# Calculated values of work function, surface energy and band gap for films with (010) faces

This table collects our r2SCAN+D3(BJ) results for the work function, surface energy and band gap of 6 films with (010) faces. We run all calculations in the unnamed code.

```
crystal	crystal structure	film	work function (eV)	surface energy (J/m²)	band gap (eV)
Nb2As3P(010)	Cm	10.0 Å	4.5	2.0	0.00
HfTaNbC3(010)	Imm2	4.5 Å	3.1	2.2	0.00
ZnP2(010)	Pna2_1	5.1 Å	5.0	1.2	0.00
TiSi2(010)	Fddd	10.2 Å	4.7	2.4	0.00
ZrTiSi2(010)	Pmn2_1	20.1 Å	2.5	2.9	0.00
Sc4AlGaN6(010)	C2/m	4.6 Å	3.1	3.5	0.00
```

ZnP2(010) gives the lowest surface energy we find in this table, 1.2 J/m², while Sc4AlGaN6(010) gives the highest surface energy, 3.5 J/m². We see surface energy and work function move in opposite directions in most rows: a crystal with a higher surface energy usually has a smaller work function. TiSi2(010) and Nb2As3P(010) go against this tendency: TiSi2(010) has the higher surface energy (2.4 J/m² against 2.0 J/m²), yet its work function is larger, 4.7 eV against 4.5 eV.